The table lists work function, surface energy, mean nearest-neighbour distance and density of states near the Fermi level for 15 films with (0001) faces, all calculated at the PBEsol level with Quantum ESPRESSO 7.5.

| crystal | crystal structure | film | work function (eV) | surface energy (J/m²) | mean nearest-neighbour distance (Å) | DOS within 0.2 eV of the Fermi level (states/eV per atom) |
|---|---|---|---|---|---|---|
| BaPb3(0001) | R-3m | 22.9 Å | 3.18 | 0.5 | 3.357 | 0.51 |
| Zr(0001) | hcp | 7.7 Å | 4.35 | 1.8 | 3.079 | 1.64 |
| Cd(0001) | hcp | 16.9 Å | 4.01 | 0.3 | 2.939 | 0.24 |
| Zr3Al(0001) | P6_3/mmc | 5.0 Å | 4.05 | 1.8 | 2.896 | 1.94 |
| Au(0001) | P6_3/mmc | 16.7 Å | 5.38 | 1.0 | 2.868 | 0.31 |
| Ag(0001) | P6_3/mmc | 16.3 Å | 4.67 | 1.0 | 2.860 | 0.29 |
| Ti3Sn(0001) | P6_3/mmc | 7.0 Å | 4.30 | 1.8 | 2.834 | 2.00 |
| WPb2(0001) | P6_222 | 10.1 Å | 4.24 | 0.6 | 2.833 | 0.85 |
| Ti3Ag(0001) | P6_3/mmc | 9.6 Å | 4.34 | 1.9 | 2.802 | 1.67 |
| CuAu2(0001) | P-3m1 | 13.3 Å | 4.98 | 0.8 | 2.644 | 0.29 |
| Tc(0001) | hcp | 4.4 Å | 4.83 | 2.6 | 2.521 | 1.10 |
| Cu(0001) | hcp | 10.3 Å | 4.98 | 1.7 | 2.516 | 0.36 |
| Ru(0001) | hcp | 4.2 Å | 5.16 | 2.9 | 2.510 | 1.34 |
| Ni(0001) | hcp | 12.1 Å | 5.25 | 2.2 | 2.436 | 1.98 |
| Co(0001) | hcp | 13.9 Å | 5.14 | 2.5 | 2.414 | 0.84 |

The work function ranges from 3.18 eV for BaPb3(0001) to 5.38 eV for Au(0001). In general, the work function falls as the mean nearest-neighbour distance rises, with a few departures.

Compare Au(0001) with Tc(0001). The mean nearest-neighbour distance of Au(0001) is 2.868 Å, that of Tc(0001) 2.521 Å, and yet the work function of Au(0001) (5.38 eV) is larger than that of Tc(0001) (4.83 eV). The mean nearest-neighbour distance hardly separates Au(0001) (2.868 Å) from Ti3Sn(0001) (2.834 Å), yet the work function does: 5.38 eV against 4.30 eV.